Below are 12 crystals that contain zinc with their band gap, density and minimum optical phonon frequency, all calculated with PBEsol+D3 using SIESTA.

\begin{tabular}{lrrrr}
\hline
crystal & structure & band gap (eV) & density (g/cm³) & min. optical phonon at Γ (cm⁻¹) \\
\hline
Ca2ZnCl2O2 & I4/mmm & 2.10 & 3.8 & 109.03 \\
MgZnCl4 & C2/m & 4.67 & 3.1 & 97.70 \\
Mg2ZnCdO4 & Pm & 1.43 & 4.7 & 64.24 \\
CdZnS2 & R3m & 1.53 & 4.7 & 53.16 \\
MgZnSe2 & R3m & 1.81 & 4.3 & 50.49 \\
Zn4TeSe3 & P-43m & 1.23 & 5.5 & 47.78 \\
ZnS & P6\_3mc & 2.48 & 4.2 & 47.10 \\
ZnSe & wurtzite & 1.54 & 5.4 & 43.92 \\
Zn6Te3SeS2 & P31m & 0.42 & 5.3 & 36.23 \\
ZnCdTe2 & R3m & 0.90 & 5.9 & 34.89 \\
Zn4TeS3 & P3m1 & 0.41 & 4.9 & 32.08 \\
ZnCdF4 & Cmmm & 3.14 & 5.3 & -66.81 \\
\hline
\end{tabular}

Ca2ZnCl2O2 has the highest minimum optical phonon frequency in the table, 109.03 cm⁻¹. ZnCdF4 has the lowest minimum optical phonon frequency, -66.81 cm⁻¹. Where the density is higher, the minimum optical phonon frequency tends to be lower.

Zn4TeSe3 and Zn4TeS3 go against it. Although the density of Zn4TeSe3 (5.5 g/cm³) is higher than that of Zn4TeS3 (4.9 g/cm³), its minimum optical phonon frequency (47.78 cm⁻¹) is higher than the 32.08 cm⁻¹ of Zn4TeS3. Compare Mg2ZnCdO4 with ZnS as well. The density of Mg2ZnCdO4 is higher (4.7 g/cm³ versus 4.2 g/cm³), while its minimum optical phonon frequency is higher (64.24 cm⁻¹ versus 47.10 cm⁻¹), which is another exception. ZnSe and ZnCdF4 nearly match in density (5.4 g/cm³, 5.3 g/cm³). In minimum optical phonon frequency they clearly do not (43.92 cm⁻¹, -66.81 cm⁻¹).

Read each negative value in the table as an imaginary frequency. If one appears, the structure is not stable as given.